Calculated ionisation energy, mean nearest-neighbour distance and surface energy for films with (100) faces

For 14 films with (100) faces, the table gives the ionisation energy, mean nearest-neighbour distance and surface energy. These values come from calculations with PBEsol, carried out in the unnamed code.

```
crystal            crystal structure    film  ionisation energy (eV)  mean nearest-neighbour distance (Å)  surface energy (J/m²)
LuCrO3(100)                     Pnma   5.5 Å                    4.00                                 1.94                   1.65
TiO2(100)                       Pbcn   9.1 Å                    7.78                                 1.84                   1.30
GeO2(100)                     rutile   4.4 Å                    8.60                                 1.82                   1.01
KLaTi2O6(100)                  I-42m  10.9 Å                    6.20                                 1.99                   0.94
Ba2MgAs2(100)                 Cmc2_1   9.1 Å                    3.29                                 2.83                   0.81
Na3VO4(100)                    I-42m  12.5 Å                    5.42                                 1.91                   0.77
Zn5Te2S3(100)                     C2  13.4 Å                    5.45                                 2.34                   0.75
Al2In2S5O(100)                    C2  18.1 Å                    5.70                                 2.22                   0.54
GaAg2BS4(100)                    I-4   5.5 Å                    5.43                                 2.09                   0.52
SiO2(100)                   P4_32_12   7.5 Å                    8.02                                 1.62                   0.48
Ag2S3(100)                      Fdd2  12.0 Å                    5.42                                 2.21                   0.46
AlGaAg2As2I2(100)                 C2   6.1 Å                    4.83                                 2.52                   0.29
Zn2CdTe3(100)                  I-4m2   4.4 Å                    5.29                                 2.59                   0.26
VSbO4(100)                     I-4m2   3.9 Å                    6.81                                 1.80                  -0.25
```

If we set the surface energy against the mean nearest-neighbour distance, no clear pattern emerges for these crystals. The surface energy spans from -0.25 J/m² for VSbO4(100) up to 1.65 J/m² for LuCrO3(100).